Calculations with PET-OMat-S in UPET give the volume per atom and bulk modulus of 8 crystals of four elements. The table collects the results.

<table>
<tr><th>crystal</th><th>structure</th><th>volume per atom (Å³)</th><th>bulk modulus (GPa)</th></tr>
<tr><td>TaNb2CN2</td><td>C2</td><td>11.2</td><td>307.3</td></tr>
<tr><td>ZrTiNb2B8</td><td>Cmmm</td><td>9.4</td><td>244.8</td></tr>
<tr><td>Sr2ZrVO6</td><td>P4/mmm</td><td>13.2</td><td>155.1</td></tr>
<tr><td>AlGa2In2P5</td><td>I-4m2</td><td>23.0</td><td>69.5</td></tr>
<tr><td>GaInAsP</td><td>P3m1</td><td>25.1</td><td>57.3</td></tr>
<tr><td>Li4CuAgBi2</td><td>R3m</td><td>18.7</td><td>41.5</td></tr>
<tr><td>Li2Ga2TeSe3</td><td>Fmm2</td><td>25.3</td><td>35.0</td></tr>
<tr><td>NaLiIn2Se4</td><td>C222_1</td><td>30.8</td><td>24.8</td></tr>
</table>

The volume per atom and the bulk modulus tend to move in opposite directions. Where the volume per atom is larger, the bulk modulus is mostly lower. Compare TaNb2CN2 and ZrTiNb2B8. The volume per atom of TaNb2CN2 is larger, at 11.2 Å³ against 9.4 Å³. Yet its bulk modulus is higher: 307.3 GPa against 244.8 GPa. The 3 crystals that contain lithium have a mean bulk modulus of 33.8 GPa. For the others, the mean is 166.8 GPa. Of all entries, TaNb2CN2 has the highest bulk modulus (307.3 GPa). At the other end stands NaLiIn2Se4, with 24.8 GPa.